Listed below are effective hole mass and band gap of 13 crystals that contain magnesium. Every value was calculated with PBE using CP2K 2026.2. The crystal structures were relaxed beforehand with another method, PBEsol.

| crystal | hole mass (mₑ) | band gap (eV) |
|---|---|---|
| Mg2SiSnO6 (R3) | 2.16 | 3.686 |
| Lu2MgO4 (I4/mmm) | 1.31 | 3.317 |
| Mg2TiGeO6 (R3) | 1.63 | 3.258 |
| MgTi2P2O10 (P2_1/c) | 2.76 | 3.195 |
| Mg3ScGaO6 (R3m) | 1.25 | 2.684 |
| MgHgW2O8 (P2) | 2.06 | 2.454 |
| MgZn3S4 (Pm) | 0.46 | 2.366 |
| MgGa2Se2S2 (C2) | 0.49 | 2.236 |
| Mg3Zn3Se2S4 (R3) | 0.40 | 2.130 |
| Mg6ZnS7 (R-3m) | 0.86 | 1.897 |
| MgZnCd2Te4 (P222_1) | 0.23 | 1.274 |
| Mg4Cd3Se3S4 (R3m) | 0.45 | 1.244 |
| Mg3CdHgSe4S (Pm) | 0.28 | 0.722 |

In most cases, the band gap is larger where the effective hole mass is larger. Compare MgTi2P2O10 with Lu2MgO4: MgTi2P2O10 has the larger effective hole mass, 2.76 mₑ against 1.31 mₑ, and still its band gap (3.195 eV) is smaller than that of Lu2MgO4 (3.317 eV). Comparing Mg6ZnS7 with MgZn3S4 gives a further exception: the effective hole mass is larger for Mg6ZnS7 (0.86 mₑ) than for MgZn3S4 (0.46 mₑ), but the band gap is smaller for Mg6ZnS7 (1.897 eV) than for MgZn3S4 (2.366 eV). On average, the band gap is 1.080 eV for the 3 crystals that contain cadmium and 2.722 eV for the others. Of the crystals in the table, Mg2SiSnO6 has the largest band gap, 3.686 eV, and Mg3CdHgSe4S the smallest band gap, 0.722 eV. Compared with measurement, band gaps from PBE are usually too small. Not all of these crystals are known to exist outside calculations. Results of this kind do not show which ones can be made.